Films that contain ruthenium: maximum atomic spin moment and density of states near the Fermi level from calculations

Let's start with the table. It holds the maximum atomic spin moment and density of states near the Fermi level of 10 films that contain ruthenium, all computed with r2SCAN in the unnamed code. One thing to keep in mind is that the structures were relaxed with PBEsol before these calculations were done.

| crystal | crystal structure | film | max. spin moment of an atom (μB) | DOS within 0.2 eV of the Fermi level (states/eV per atom) |
|---|---|---|---|---|
| Co2RhRu2(11-20) | R3m | 6.5 Å | 2.069 | 1.24 |
| Co3Ru4(11-20) | R-3m | 6.5 Å | 1.959 | 1.19 |
| Ni4Pt3Ru2(001) | – | 12 Å, Ru at the surface | 1.325 | 1.11 |
| Co4Ru(001) | C2/m | 5.3 Å | 2.023 | 1.00 |
| AlCoRu(001) | – | 8 Å, Ru at the surface | 1.846 | 0.72 |
| Mn2PtRuP2(100) | Pmn2_1 | 7.3 Å | 3.555 | 0.56 |
| Al6CoNiRu4(010) | Cmmm | 6.2 Å | 1.085 | 0.53 |
| CoRuSiGe(100) | P2_1 | 9.2 Å | 0.726 | 0.49 |
| TiRuO4(010) | – | 13 Å, O at the surface | 1.111 | 0.34 |
| CaRuO3(100) | Pnma | 11.1 Å | 1.089 | 0.21 |

In general, a larger maximum atomic spin moment comes with a higher density of states near the Fermi level in this table, with some exceptions. One pair that breaks the pattern is Mn2PtRuP2(100) and Co3Ru4(11-20). The maximum atomic spin moment of Mn2PtRuP2(100) is 3.555 μB and that of Co3Ru4(11-20) is 1.959 μB, yet the density of states near the Fermi level of Mn2PtRuP2(100), 0.56 states/eV per atom, is lower than the 1.19 states/eV per atom of Co3Ru4(11-20).